For 7 crystals of space group Cm, the formation energy and band gap were calculated in VASP at the r2SCAN level and are listed in the table. Not every crystal listed here is known to be possible to make, and some exist only as calculations.

| crystal | formation energy (eV/atom) | band gap (eV) |
|---|---|---|
| ZrHf2Pb3O9 | -2.83 | 3.51 |
| Ba4Y2ScGaSe10 | -2.07 | 1.47 |
| In2Cd3SnO8 | -1.52 | 0.57 |
| AlIn4AsP4 | -0.43 | 1.22 |
| In7Sb4As3 | -0.29 | 0.00 |
| In6PN5 | -0.07 | 0.00 |
| Al2InB3Sb6 | 0.29 | 0.00 |

Al2InB3Sb6 has the highest formation energy, at 0.29 eV/atom. ZrHf2Pb3O9 has the lowest, at -2.83 eV/atom. The formation energy and the band gap tend to move in opposite directions: where the formation energy is higher, the band gap is usually smaller. The tendency does not hold for AlIn4AsP4 and In2Cd3SnO8. With a formation energy of -0.43 eV/atom against -1.52 eV/atom, AlIn4AsP4 still has a band gap of 1.22 eV, which is larger than the 0.57 eV of In2Cd3SnO8.